All entries in the table come from PBEsol calculations in Quantum ESPRESSO and give the surface energy, work function and density of states near the Fermi level of 6 films that contain niobium.

```
crystal          crystal structure    film  surface energy (J/m²)  work function (eV)  DOS within 0.2 eV of the Fermi level (states/eV per atom)
NbSi3C4(11-20)                P3m1   7.8 Å                    2.3                4.26                                                       0.19
TiNbSi2Ge2(110)               F222   4.2 Å                    1.5                4.52                                                       0.47
TiNbC(11-20)                  P3m1   4.6 Å                    3.0                3.52                                                       0.68
NbO(110)                     Pm-3m   6.9 Å                    2.8                3.13                                                       0.75
Nb2W(001)                     Fmmm  13.7 Å                    2.4                4.57                                                       0.92
NbWMo(100)                    Fmm2   7.9 Å                    3.6                4.14                                                       1.01
```

- Values of density of states near the Fermi level range from 0.19 states/eV per atom for NbSi3C4(11-20) to 1.01 states/eV per atom for NbWMo(100).
- Across the table, a higher surface energy and a higher density of states near the Fermi level generally occur together.
- TiNbC(11-20) runs against this trend: its surface energy is higher than that of Nb2W(001) (3.0 J/m² against 2.4 J/m²), yet its density of states near the Fermi level is lower (0.68 states/eV per atom against 0.92 states/eV per atom).